The table holds calculated mean nearest-neighbour distance, formation energy and maximum atomic spin moment. It covers 6 crystals that contain silver. The method is PBEsol, and the program is GPAW.

```
crystal    structure  mean nearest-neighbour distance (Å)  formation energy (eV/atom)  max. spin moment of an atom (μB)
MnAgF4         P-43m                               1.9138                       −1.57                               3.6
NaNiAgF4        I4mm                               2.0452                       −1.65                               1.7
Rb4FeAgF8       C2/m                               2.2704                       −2.31                               4.0
Co7Ag2Sn3       P3m1                               2.5083                        0.15                               1.6
MnGaAgPt       F-43m                               2.6865                       −0.19                               3.6
MnAg2Sn      Heusler                               2.8406                        0.19                               3.8
```

The formation energy ranges from −2.31 eV/atom for Rb4FeAgF8 to 0.19 eV/atom for MnAg2Sn. A larger mean nearest-neighbour distance tends to go with a higher formation energy. Rb4FeAgF8 and MnAgF4 are one exception to this. The mean nearest-neighbour distance of Rb4FeAgF8 is larger (2.2704 Å against 1.9138 Å). Its formation energy is lower (−2.31 eV/atom against −1.57 eV/atom). For the 3 crystals that contain fluorine, the formation energy averages −1.84 eV/atom. For all others it averages 0.05 eV/atom.